**Crystals that contain nitrogen compared by Debye temperature and volume per atom**

This entry collects calculated values of the Debye temperature and volume per atom for 11 crystals that contain nitrogen. All calculations were carried out in VASP 6.6.1 at the PBE level. Volumes calculated with PBE tend to be slightly larger than measured values, so the resulting densities are slightly too low.

\begin{tabular}{lrr}
\hline
crystal & elastic Debye temperature (K) & volume per atom (Å³) \\
\hline
In4PN3 (P-43m) & 333.3 & 18.4 \\
Zr2N2O (I4/mmm) & 391.5 & 18.0 \\
Mg4HfN4 (P-43m) & 562.1 & 13.2 \\
Al4PN3 (P-43m) & 757.9 & 12.8 \\
Si3Ge2SnN8 (Pm) & 610.5 & 12.2 \\
Zr2HfN3 (Immm) & 583.6 & 12.0 \\
Sc2AlInN4 (Cmmm) & 735.7 & 11.2 \\
TaN (WC type) & 597.2 & 10.9 \\
YAl4N5 (I4/m) & 796.8 & 9.9 \\
B4AsPN2 (P3m1) & 915.4 & 9.4 \\
TiCrN2 (P4/mmm) & 846.6 & 9.3 \\
\hline
\end{tabular}

The volume per atom and the Debye temperature tend to move in opposite directions: where the volume per atom is larger, the Debye temperature is mostly lower. Al4PN3 and TaN illustrate that the relation is not strict: Al4PN3 has the larger volume per atom of the two (12.8 Å³ against 10.9 Å³), yet the higher Debye temperature (757.9 K against 597.2 K). Of all entries, the volume per atom is largest for In4PN3 and smallest for TiCrN2, the values being 18.4 Å³ and 9.3 Å³ respectively.